The table holds calculated net spin moment per atom, density of states near the Fermi level and maximum atomic orbital moment for 8 films with (001) faces. The method was PBEsol+SOC, and the program was VASP. The atomic positions and cells had already been relaxed with PBEsol.

```json
[
  {"crystal": "Ti2Co(001)", "crystal structure": "–", "film": "10 Å, Ti at the surface", "net moment per atom (μB)": 0.043, "DOS within 0.2 eV of the Fermi level (states/eV per atom)": 1.4, "max. orbital moment of an atom (μB)": 0.00},
  {"crystal": "TiNbCo(001)", "crystal structure": "–", "film": "10 Å, Nb at the surface", "net moment per atom (μB)": 0.409, "DOS within 0.2 eV of the Fermi level (states/eV per atom)": 1.3, "max. orbital moment of an atom (μB)": 0.04},
  {"crystal": "ZrTiCo(001)", "crystal structure": "–", "film": "10 Å, Zr at the surface", "net moment per atom (μB)": 0.535, "DOS within 0.2 eV of the Fermi level (states/eV per atom)": 1.1, "max. orbital moment of an atom (μB)": 0.04},
  {"crystal": "TiVCo(001)", "crystal structure": "–", "film": "10 Å, V at the surface", "net moment per atom (μB)": 0.832, "DOS within 0.2 eV of the Fermi level (states/eV per atom)": 1.5, "max. orbital moment of an atom (μB)": 0.02},
  {"crystal": "YMnS2(001)", "crystal structure": "–", "film": "11 Å, Mn at the surface", "net moment per atom (μB)": 1.077, "DOS within 0.2 eV of the Fermi level (states/eV per atom)": 0.4, "max. orbital moment of an atom (μB)": 0.01},
  {"crystal": "Al3Fe4(001)", "crystal structure": "–", "film": "10 Å, Al at the surface", "net moment per atom (μB)": 1.106, "DOS within 0.2 eV of the Fermi level (states/eV per atom)": 0.7, "max. orbital moment of an atom (μB)": 0.05},
  {"crystal": "AlFe4Si2(001)", "crystal structure": "–", "film": "10 Å, Si at the surface", "net moment per atom (μB)": 1.209, "DOS within 0.2 eV of the Fermi level (states/eV per atom)": 0.6, "max. orbital moment of an atom (μB)": 0.05},
  {"crystal": "Co4Ni(001)", "crystal structure": "C2/m", "film": "10.5 Å", "net moment per atom (μB)": 1.477, "DOS within 0.2 eV of the Fermi level (states/eV per atom)": 1.3, "max. orbital moment of an atom (μB)": 0.12}
]
```

The net spin moment per atom ranges from 0.043 μB for Ti2Co(001) to 1.477 μB for Co4Ni(001). As a rule, the net spin moment per atom is larger in the crystals whose maximum atomic orbital moment is larger. The rule is not strict. TiNbCo(001) has a larger maximum atomic orbital moment than YMnS2(001) (0.04 μB against 0.01 μB). Yet its net spin moment per atom is smaller: 0.409 μB against 1.077 μB.